What follows is a table of volume per atom, density and minimum direct gap for 8 crystals that contain selenium, computed with PBE+D3(BJ) in VASP.

| crystal | structure | volume per atom (Å³) | density (g/cm³) | minimum direct gap (eV) |
|---|---|---|---|---|
| SeF4 | P2_12_12_1 | 16.0 | 3.209 | 4.12 |
| Mo4SeS7 | Pm | 17.6 | 5.410 | 1.32 |
| Hf2SeS3 | P-3m1 | 22.2 | 6.640 | 1.35 |
| As2Se3 | Pnma | 23.5 | 5.470 | 0.73 |
| Sb4SeS5 | Cm | 24.1 | 5.012 | 0.21 |
| InBi2SbSe6 | R3m | 26.9 | 6.969 | 0.32 |
| BiSbSe2Br2 | P2_1/m | 28.7 | 6.243 | 1.43 |
| Bi3SbTe3Se3 | Pm | 30.4 | 7.477 | 0.34 |

Of all entries, Bi3SbTe3Se3 shows the largest volume per atom, 30.4 Å³, and SeF4 the smallest, 16.0 Å³. In general, a higher density comes with a larger volume per atom in this table. Compare Hf2SeS3 with Sb4SeS5: Hf2SeS3 has the higher density, 6.640 g/cm³ against 5.012 g/cm³, while its volume per atom of 22.2 Å³ is smaller than the 24.1 Å³ of Sb4SeS5. For reference, density equals mean atomic mass over volume per atom, and with u and Å³ a factor of 1.6605 converts the result to g/cm³.